## Crystals of space group I4/mmm and their calculated volume per atom and product of resistivity and mean free path

Calculated values of the volume per atom and product of resistivity and mean free path for 13 crystals of space group I4/mmm are summarized below. The calculations used r2SCAN as implemented in the unnamed plane-wave code.

```
crystal   volume per atom (Å³)  resistivity × mean free path (×10⁻¹⁶ Ω m²)
Ta2AlRu                  16.04                                         7.6
Cu3Pt                    12.52                                         9.6
InCuAg2                  16.88                                         8.8
TiTa2C3                  10.82                                         8.7
Ti3Cu2                   14.73                                         9.4
ZrGa3                    17.19                                        15.4
HfNi2Si2                 13.34                                         9.7
CaAg2Ge2                 20.37                                        15.8
NbRu2                    15.14                                         8.7
Al3Ag                    16.53                                         6.7
Nb2VCN2                  10.41                                         6.9
ZrTi2C3                  11.22                                        33.2
LuRu2Si2                 16.12                                        13.2
```

Within this table, the volume per atom and the product of resistivity and mean free path show no clear relation. Taking only the 3 crystals that contain carbon, the mean volume per atom comes to 10.82 Å³. Over all other entries it is 15.89 Å³.